Table entries give the minimum direct gap, electron affinity and mean nearest-neighbour distance for 8 films that contain tellurium. These values come from PBEsol calculations carried out in the unnamed plane-wave code.

```
crystal,crystal structure,film,minimum direct gap (eV),electron affinity (eV),mean nearest-neighbour distance (Å)
Sr5TeSe4(100),I4/m,14.9 Å,2.0,2.55,3.04
Zn5Te3S2(11-20),R3m,4.1 Å,2.6,3.04,2.37
Zn4TeSe2S(100),I-42m,5.7 Å,2.1,3.68,2.45
BeTe(110),zinc blende,17.8 Å,2.0,3.73,2.40
Zn2Cd3Te3S2(11-20),R3m,8.5 Å,1.5,3.91,2.52
HgCdTe2(11-20),P3m1,9.2 Å,1.2,4.04,2.76
Al2TeC(11-20),R3m,10.8 Å,0.6,4.06,2.10
GaInTe5(100),I-4,15.9 Å,1.0,4.48,2.70
```

The electron affinity ranges from 2.55 eV for Sr5TeSe4(100) to 4.48 eV for GaInTe5(100). The minimum direct gap and the electron affinity tend to move in opposite directions. The tendency does not hold for Zn4TeSe2S(100) and Sr5TeSe4(100): Zn4TeSe2S(100) has the larger minimum direct gap, 2.1 eV against 2.0 eV, but a larger electron affinity, 3.68 eV against 2.55 eV.